We calculated the minimum direct gap, volume per atom and density of 14 crystals of space group Pmm2 with LAK in VASP. The table reports the results. Unlike the other columns, the mean atomic mass requires no calculation beyond the formula.

```
crystal,minimum direct gap (eV),mean atomic mass (u),volume per atom (Å³),density (g/cm³)
CdPbSeS,1.782,107.66,33.64,5.3
CdHgSeS,0.446,106.01,28.98,6.1
SnPbBi2O6,1.450,83.99,17.61,7.9
BaHf2PbO6,4.271,79.75,14.63,9.1
SrHf2PbO6,4.027,74.78,14.30,8.7
AlIn3As2P2,1.241,72.90,26.57,4.6
CaHf2PbO6,3.908,70.03,14.20,8.2
TiSnPb2O6,2.904,67.70,13.65,8.2
Ca3SbAs,1.310,63.38,37.14,2.8
Ba2ScTaO6,2.276,59.66,14.50,6.8
Si4Ge3Sn,0.563,56.12,23.52,4.0
ZrHfGe2O6,2.358,51.10,14.24,6.0
KYSO,1.974,44.02,27.11,2.7
Na2TaNbO6,2.783,41.58,12.84,5.4
```

Where the minimum direct gap is larger, the volume per atom is usually smaller. CdPbSeS and Si4Ge3Sn form an exception. The minimum direct gap of CdPbSeS (1.782 eV) is larger than that of Si4Ge3Sn (0.563 eV). Even so, the volume per atom of CdPbSeS (33.64 Å³) is larger than that of Si4Ge3Sn (23.52 Å³). A further exception appears when BaHf2PbO6 is compared with Na2TaNbO6. Here BaHf2PbO6 shows the larger minimum direct gap (4.271 eV against 2.783 eV). Yet its volume per atom of 14.63 Å³ is larger than the 12.84 Å³ found for Na2TaNbO6. A mean volume per atom of 15.90 Å³ holds for the 9 crystals that contain oxygen. The rest have a mean of 29.97 Å³. Among these crystals, Ca3SbAs reaches the largest volume per atom. The crystal with the smallest volume per atom is Na2TaNbO6. The volume per atom climbs steadily in the series CaHf2PbO6 14.20 Å³, SrHf2PbO6 14.30 Å³, BaHf2PbO6 14.63 Å³, in which one element descends its group.

A calculation of this kind does not prove that a crystal can be made. Some of the crystals here exist only on paper.